For 9 films with (0001) faces that contain titanium, we compute the density of states near the Fermi level and mean nearest-neighbour distance with PBE, using VASP, and collect the results in the table below.

```
crystal	crystal structure	film	DOS within 0.2 eV of the Fermi level (states/eV per atom)	mean nearest-neighbour distance (Å)
Ti2Ag(0001)	–	14 Å, Ag at the surface	1.02	2.8315
TiNb3Mn2(0001)	–	11 Å, Ti at the surface	1.19	2.6359
Ti3Sn(0001)	P6_3/mmc	7.1 Å	2.04	2.8686
TiTa(0001)	–	9 Å, Ta at the surface	1.79	2.8753
Ti(0001)	–	14 Å, Ti at the surface	1.52	2.7794
Ti2Nb(0001)	–	14 Å, Nb at the surface	1.72	2.8820
Ti2O3(0001)	R-3c	4.7 Å	0.67	1.8825
TiPd3(0001)	P6_3/mmc	4.5 Å	0.95	2.5392
TiNb(0001)	–	9 Å, Nb at the surface	1.89	2.9090
```

As a rule, the table shows a larger mean nearest-neighbour distance for crystals whose density of states near the Fermi level is higher. Ti3Sn(0001) does not follow this trend. Its density of states near the Fermi level is higher than that of Ti2Nb(0001) (2.04 states/eV per atom against 1.72 states/eV per atom), but its mean nearest-neighbour distance is smaller (2.8686 Å against 2.8820 Å).